Calculated volume per atom, elastic constant C33, elastic constant C13 and shear modulus for crystals of space group I4mm

The table lists the volume per atom, elastic constant C33, elastic constant C13 and shear modulus of 17 crystals of space group I4mm, calculated with PET-OMat-S in UPET.

| crystal | volume per atom (Å³) | C33 (GPa) | C13 (GPa) | shear modulus (GPa) |
|---|---|---|---|---|
| BaAl3Cu | 22.196 | 71 | 42.6 | 31.3 |
| LuVHg | 21.427 | 91 | 69.3 | 24.0 |
| LaAl3Ni | 19.328 | 126 | 65.7 | 43.9 |
| Al6CuRuMo | 17.233 | 137 | 88.5 | 27.0 |
| Ni6SiTe2 | 14.374 | 156 | 104.5 | 43.4 |
| InFeMo | 15.988 | 165 | 108.7 | 59.7 |
| TiNbCu3 | 14.226 | 199 | 124.1 | 38.3 |
| NiCu3Ru | 12.067 | 209 | 154.1 | 59.8 |
| Fe2Co2Pd3 | 13.234 | 216 | 144.5 | 61.7 |
| AlCoRu | 12.809 | 239 | 154.5 | 91.8 |
| FeNi3Pt | 12.088 | 245 | 164.4 | 79.7 |
| MnAlMo | 13.566 | 273 | 137.2 | 102.9 |
| NiIrRu | 13.141 | 343 | 196.9 | 148.2 |
| CoRhRu | 12.864 | 350 | 158.2 | 144.1 |
| NbVWSi6 | 13.794 | 369 | 98.4 | 127.6 |
| W3MoSi4Ge4 | 14.514 | 391 | 90.8 | 137.6 |
| Zr3Hf2CN4 | 12.134 | 495 | 108.0 | 144.3 |

Where the elastic constant C13 is higher, the volume per atom is usually smaller. The trend does not hold for Fe2Co2Pd3 and Zr3Hf2CN4. Although the elastic constant C13 of Fe2Co2Pd3 is higher (144.5 GPa compared with 108.0 GPa), its volume per atom is larger, at 13.234 Å³ against 12.134 Å³. For the 5 crystals that contain ruthenium, the mean elastic constant C13 is 150.4 GPa. The remaining crystals average 104.8 GPa.